### Table of lattice parameter a, Young's modulus and lattice parameter b for crystals of space group P2/m that contain fluorine

The table lists the lattice parameter a, Young's modulus and lattice parameter b of 6 crystals of space group P2/m that contain fluorine, calculated with SevenNet-0 in SevenNet.

| crystal | a (Å) | Young's modulus (GPa) | b (Å) |
|---|---|---|---|
| Mn2ZnCoF8 | 4.87 | 73.5 | 3.27 |
| Mn3ZnF8 | 4.93 | 72.3 | 3.31 |
| Y4P3F3 | 5.83 | 64.0 | 4.26 |
| Y4As3F3 | 5.97 | 58.7 | 4.32 |
| NaLiSc2F8 | 6.45 | 43.1 | 3.75 |
| CsRbBi2F8 | 7.32 | 47.0 | 4.22 |

Where the Young's modulus is higher, the lattice parameter a is usually smaller. Compared with NaLiSc2F8, CsRbBi2F8 has the higher Young's modulus (47.0 GPa against 43.1 GPa) and still the larger lattice parameter a (7.32 Å against 6.45 Å). CsRbBi2F8 has the largest lattice parameter a in the table (7.32 Å). The smallest belongs to Mn2ZnCoF8 (4.87 Å).